### Results for point defects in crystals that contain antimony: substitution energy and distance to the site's neighbours

We calculated substitution energy and distance to the site's neighbours for 10 point defects in crystals that contain antimony with PET-OMat-S+D3(BJ). UPET was used for all runs. The results are listed below.

| crystal | crystal structure | defect | substitution energy (eV) | mean distance to neighbours (Å) |
|---|---|---|---|---|
| B2SbAs | R3m | Sn-doped, cell of 28 atoms | 0.5 | 2.2263 |
| BiSb3Te3S3 | – | Mg-doped, sheet, cell of 20 atoms | -1.6 | 2.7903 |
| Al4SbAs2P | Pm | Te-doped, cell of 32 atoms | -0.3 | 2.6836 |
| In6SbAs2P3 | P3m1 | S-doped, cell of 36 atoms | -0.6 | 2.6642 |
| Al3SbAsP | P3m1 | Sn-doped, cell of 24 atoms | 2.0 | 2.5918 |
| Bi4Sb2Te9 | – | Ti-doped, sheet, cell of 30 atoms | -1.1 | 2.8438 |
| Sb2TeSeS | R3m | Sn-doped, cell of 35 atoms | -0.4 | 2.7704 |
| Sb2S3 | R-3m | I-doped, cell of 35 atoms | -0.1 | 3.1672 |
| InSb3Te4Se2 | P1 | P-doped, cell of 30 atoms | 1.2 | 2.6463 |
| AlGaSbAs | Pmm2 | Zn-doped, cell of 32 atoms | 0.4 | 2.5364 |

Where the distance to the site's neighbours is larger, the substitution energy is mostly lower. The tendency does not hold for I-doped Sb2S3 and S-doped In6SbAs2P3. Here I-doped Sb2S3 has the larger distance to the site's neighbours, 3.1672 Å against 2.6642 Å, but a higher substitution energy, -0.1 eV against -0.6 eV. The mean substitution energy is -0.7 eV for crystals that contain sulfur, of which there are 3. For the rest it is 0.3 eV. The energies below are for neutral defects, with atoms exchanged with the pure elements.